**Table of distance to the site's neighbours, maximum gap near the Fermi level and change in volume per atom for a set of zinc-doped crystals**

For this screening we calculated the distance to the site's neighbours, maximum gap near the Fermi level and change in volume per atom of 15 zinc-doped crystals using LDA as implemented in VASP, and the results are collected in the table.

| crystal | crystal structure | defect | mean distance to neighbours (Å) | max. gap near the Fermi level (eV) | change in volume (%) |
|---|---|---|---|---|---|
| GaIn2AsP2 | P3m1 | Zn-doped, cell of 24 atoms | 2.411 | 0.48 | −0.31 |
| AgAuF4 | I4/mcm | Zn-doped, cell of 24 atoms | 2.163 | 0.51 | −4.24 |
| Al2SbAs | R3m | Zn-doped, cell of 28 atoms | 2.503 | 0.54 | −0.79 |
| CdTe | zinc blende | Zn-doped, cell of 32 atoms | 2.623 | 0.66 | −1.24 |
| GaIn5P6 | Pm | Zn-doped, cell of 24 atoms | 2.347 | 0.73 | −2.29 |
| Al4InSbAs4 | Imm2 | Zn-doped, cell of 30 atoms | 2.518 | 0.76 | −0.51 |
| AlInAsP | R3m | Zn-doped, cell of 28 atoms | 2.373 | 0.78 | −2.11 |
| Ga4AsP3 | P-4m2 | Zn-doped, cell of 32 atoms | 2.356 | 1.08 | −0.28 |
| AlCuO2 | R-3m | Zn-doped, cell of 28 atoms | 1.964 | 1.18 | 1.02 |
| Al2GaP3 | P3m1 | Zn-doped, cell of 24 atoms | 2.332 | 1.24 | −0.33 |
| Al2InN3 | Cmc2_1 | Zn-doped, cell of 24 atoms | 2.006 | 1.93 | 1.03 |
| GaAlN2 | P3m1 | Zn-doped, cell of 36 atoms | 1.981 | 2.93 | 0.21 |
| AlGa2InO6 | R3 | Zn-doped, cell of 40 atoms | 2.104 | 2.94 | −1.08 |
| Al3GaO6 | R3 | Zn-doped, cell of 40 atoms | 2.022 | 4.58 | 1.12 |
| Al2O3 | R-3c | Zn-doped, cell of 40 atoms | 2.017 | 5.77 | 1.19 |

- At the top of the range, the change in volume per atom of Zn-doped Al2O3 is largest, at 1.19 %. At the bottom sits Zn-doped AgAuF4, with −4.24 %.
- Sorting the table by change in volume per atom shows that the maximum gap near the Fermi level mostly increases along with it, in the sense that a larger change in volume per atom tends to go with a larger maximum gap near the Fermi level.
- An exception to this trend shows up with Zn-doped GaIn2AsP2 and Zn-doped AlInAsP. Although Zn-doped GaIn2AsP2 has the larger change in volume per atom of the two (−0.31 % against −2.11 %), its maximum gap near the Fermi level is smaller, at 0.48 eV against 0.78 eV.